## Calculated minimum direct gap and elastic constant C44 for crystals that contain lanthanum

We start from 9 crystals that contain lanthanum. For each of them the table gives the minimum direct gap and elastic constant C44, calculated at the PBEsol level with VASP.

```
crystal           structure  minimum direct gap (eV)  C44 (GPa)
LaYTe3                 P3m1                      1.0       28.3
KLaTi2O6              Fm-3m                      1.7      107.3
RbLaSn2O6            P4/mmm                      1.8       83.1
LaH2F                P6/mmm                      2.3        3.9
LaLuO3             P6_3/mmc                      3.2       65.7
LaLuAl2O6             Fm-3m                      3.2      154.8
LaGaO3     cubic perovskite                      3.6      111.8
KLaHf2O6             P4/mmm                      3.6       76.7
LaAsO4               I4_1/a                      4.0       54.7
```

The elastic constant C44 ranges from 3.9 GPa for LaH2F to 154.8 GPa for LaLuAl2O6. We looked for a link between the elastic constant C44 and the minimum direct gap in this table and found none that is clear.